**Table of ionisation energy, effective electron mass and band gap for sheets that contain tellurium**

This table collects calculated values of ionisation energy, effective electron mass and band gap for 8 sheets that contain tellurium. The calculations used PBEsol as implemented in the unnamed plane-wave code.

| crystal | ionisation energy (eV) | electron mass (mₑ) | band gap (eV) |
|---|---|---|---|
| PbSb2Te4 | 5.103 | 0.092 | 0.746 |
| PbBi2Te4 | 5.400 | 0.092 | 0.977 |
| Pb3Bi2Sb4Te12 | 5.180 | 0.092 | 0.817 |
| Pb3BiSb5Te12 | 5.125 | 0.093 | 0.769 |
| Pb3Bi5SbTe12 | 5.334 | 0.093 | 0.940 |
| Bi4Sb2Te7S2 | 5.266 | 0.106 | 0.665 |
| Bi4Sb2Te3S6 | 5.556 | 0.143 | 0.663 |
| Bi4Sb2TeS8 | 5.885 | 0.144 | 0.682 |

At 5.885 eV, the ionisation energy of Bi4Sb2TeS8 is the highest in the table. At the other end stands PbSb2Te4, with 5.103 eV. Where the effective electron mass is larger, the ionisation energy is usually higher too. The tendency does not hold for Pb3BiSb5Te12 and PbBi2Te4. Although the effective electron mass is larger for Pb3BiSb5Te12, at 0.093 mₑ compared with 0.092 mₑ, its ionisation energy of 5.125 eV is lower than the 5.400 eV of PbBi2Te4. For the 5 crystals that contain lead, the mean ionisation energy is 5.228 eV. It is 5.569 eV for all other crystals.